**Table of calculated densities of states near the Fermi level for crystals that contain nitrogen**

Calculations with VASP at the TPSS level yielded the densities of states near the Fermi level reported below for 18 crystals that contain nitrogen. The crystal structures used in these calculations had previously been relaxed at the r2SCAN level. The mean atomic mass is not a calculated result but follows directly from the chemical formula. It should be kept in mind that calculations of this kind leave open whether every one of these crystals can be made, as some exist only on paper.

| crystal | structure | mean atomic mass (u) | DOS within 0.2 eV of the Fermi level (states/eV per atom) |
|---|---|---|---|
| AlBPN | Cm | 20.7 | 0.07 |
| TaNb4N5 | Amm2 | 62.3 | 0.09 |
| Zr2Hf2C3N | R-3m | 73.7 | 0.15 |
| AlB3Sb2N2 | Cm | 41.4 | 0.21 |
| ZrHf2CN2 | P-3m1 | 81.4 | 0.27 |
| Zr2Hf2NbC3N2 | Imm2 | 69.6 | 0.28 |
| Zr3Hf2CN4 | R-3m | 69.9 | 0.32 |
| TiWCN | R3m | 64.4 | 0.33 |
| NbNF | Pmn2_1 | 42.0 | 0.35 |
| MoN | P6_3/mmc | 55.0 | 0.37 |
| TiMoCN | R3m | 42.5 | 0.39 |
| HfTi3N4 | Cmmm | 47.3 | 0.42 |
| TaVWN3 | Amm2 | 76.3 | 0.42 |
| NbAlN2 | P3m1 | 37.0 | 0.44 |
| TaW2N3 | R32 | 98.4 | 0.46 |
| ZrVN2 | R-3m | 42.5 | 0.51 |
| TiWCN | P2/m | 64.4 | 0.51 |
| AlWN2 | P3m1 | 59.7 | 0.67 |

Of all entries, AlWN2 shows the highest density of states near the Fermi level, 0.67 states/eV per atom, and AlBPN the lowest, 0.07 states/eV per atom. Within this table, the mean atomic mass and the density of states near the Fermi level show no clear relation to each other.